**Table: volume per atom, formation energy and density of crystals that contain iridium**

Runs in VASP with PBEsol gave the volume per atom, formation energy and density of the 10 crystals that contain iridium listed in the table. Mean atomic mass was not a result of the runs. It was worked out from each formula.

```
crystal             volume per atom (Å³)  mean atomic mass (u)  formation energy (eV/atom)  density (g/cm³)
Au3IrN (Pm-3m)                    14.875                159.43                        1.05            17.80
Co4Ir (I4/mmm)                    11.189                 85.59                        0.07            12.70
IrRuO4 (P-42_1m)                  10.443                 59.55                       −1.04             9.47
CoIrSiGe (P2_1)                   12.621                 87.97                       −0.45            11.57
SrScIr4 (F-43m)                   17.504                150.24                       −0.42            14.25
Al4CoNi2Ir (Pmmm)                 12.095                 59.56                       −0.72             8.18
Sc3Ag2Ir (P-3m1)                  18.142                 90.47                       −0.54             8.28
Co2Ni2IrSi10 (R3m)                13.183                 47.22                       −0.54             5.95
GaIr2Bi (P-6m2)                   18.708                165.79                        0.02            14.72
BaIn2AgIr (I4mm)                  24.422                133.41                       −0.22             9.07
```

Of the crystals in the table, BaIn2AgIr had the largest volume per atom (24.422 Å³) and IrRuO4 the smallest volume per atom (10.443 Å³). In most cases, a crystal with a higher mean atomic mass also showed a larger volume per atom. Co4Ir and Co2Ni2IrSi10 were one exception. Although Co4Ir had the higher mean atomic mass (85.59 u, against 47.22 u for Co2Ni2IrSi10), its volume per atom of 11.189 Å³ was smaller than the 13.183 Å³ of Co2Ni2IrSi10. The mean volume per atom was 12.272 Å³ among the 4 crystals that contain cobalt and 17.349 Å³ among the rest.